For this exercise, the volume per atom, bulk modulus and shear modulus of 8 crystals that contain silicon were calculated with MACE-MPA-0, using MACE 0.3.16, and collected in the table below. Whether all of these crystals can actually be made was not settled by the calculations, and some of them exist only on paper.

| crystal | structure | volume per atom (Å³) | bulk modulus (GPa) | shear modulus (GPa) |
|---|---|---|---|---|
| CoNi2Pt3Si3 | P3m1 | 14.75 | 165.1 | 19.3 |
| Zn4Si2GeSnO12 | R3 | 10.26 | 154.9 | 29.6 |
| PdPt7Si4Ge4 | Cm | 15.93 | 162.8 | 53.6 |
| Hf3Nb3Si2 | R32 | 17.48 | 176.9 | 76.8 |
| Zr2Ni2PtRuSi4 | C222 | 14.79 | 184.0 | 76.8 |
| ZrHfSi4 | P2/c | 16.21 | 133.0 | 83.5 |
| HfTiNb2Si8 | Amm2 | 15.12 | 166.1 | 94.5 |
| SiGeSn6O16 | Immm | 11.57 | 186.7 | 98.4 |

Comparing the columns for volume per atom and shear modulus revealed no clear tendency in either direction. Of all entries, Hf3Nb3Si2 had the largest volume per atom (17.48 Å³) and Zn4Si2GeSnO12 the smallest volume per atom (10.26 Å³).